The table below lists 9 films that contain silicon with their work function, density of states near the Fermi level, surface energy and mean nearest-neighbour distance, all of them calculated with PBEsol in VASP 6.6.1.

```
crystal,crystal structure,film,work function (eV),DOS within 0.2 eV of the Fermi level (states/eV per atom),surface energy (J/m²),mean nearest-neighbour distance (Å)
CoNiSi4(001),C2/m,19.3 Å,5.082,0.285,2.021,2.2866
HfTiSi2(010),Pmn2_1,19.9 Å,2.849,0.456,2.855,2.4970
TaPtSi2(100),Pmn2_1,5.2 Å,4.792,0.532,1.986,2.4498
CoRuSi2Sb2(11-20),R3m,6.2 Å,4.673,0.534,0.729,2.3908
NiSi2P3(100),Imm2,5.2 Å,5.147,0.537,1.026,2.2054
MnSi(001),P2_13,8.9 Å,4.343,0.568,2.467,2.3108
ZrRuSi2(010),Pmc2_1,14.1 Å,3.041,0.653,2.704,2.4932
TiSi2(001),Fddd,6.4 Å,3.836,0.878,2.151,2.5297
TiTaSi4(010),Amm2,3.5 Å,4.716,0.987,2.247,2.4708
```

- TiSi2(001) comes out with the largest mean nearest-neighbour distance in the table, 2.5297 Å, while NiSi2P3(100) has the smallest, 2.2054 Å.
- If you sort by work function, the mean nearest-neighbour distances tend to drop as you go, so a larger work function mostly goes with a smaller mean nearest-neighbour distance.
- The tendency does not hold for every pair. TaPtSi2(100) has the larger work function (4.792 eV against 4.343 eV for MnSi(001)), yet its mean nearest-neighbour distance of 2.4498 Å is larger than that of MnSi(001), at 2.3108 Å.